The table below holds 14 crystals of space group Imm2 that contain sulfur. Its columns give the lattice parameter a and minimum direct gap. The values come from calculations with PBE in Quantum ESPRESSO.

```
crystal      a (Å)  minimum direct gap (eV)
Cd7Te2Se2S3   4.39                      0.3
Ge3PbSe2S2    5.70                      0.4
Pb3SeS2       4.30                      0.5
Cd3Se2S       4.32                      0.6
Hg4PbS5       4.29                      0.8
NaS2N         5.08                      0.8
MgCd2Te2S     4.50                      0.9
ZnCd2SeS2     4.11                      0.9
Zn5Te2SeS2    4.12                      1.0
ZnCd4S5       4.11                      1.1
Zn3Se2S       3.98                      1.4
Zn2CdS3       3.94                      1.5
Mg7Te2Se2S3   4.25                      1.9
Mg3Se2S       4.17                      2.7
```

A larger minimum direct gap usually means a smaller lattice parameter a in this table. The link is a tendency, not an exact one. Mg7Te2Se2S3 and ZnCd2SeS2 do not fit the tendency. Mg7Te2Se2S3 has a larger minimum direct gap (1.9 eV, against 0.9 eV for ZnCd2SeS2). Its lattice parameter a is larger all the same (4.25 Å, against 4.11 Å). Mg3Se2S has the largest minimum direct gap here, 2.7 eV. Cd7Te2Se2S3 has the smallest, 0.3 eV.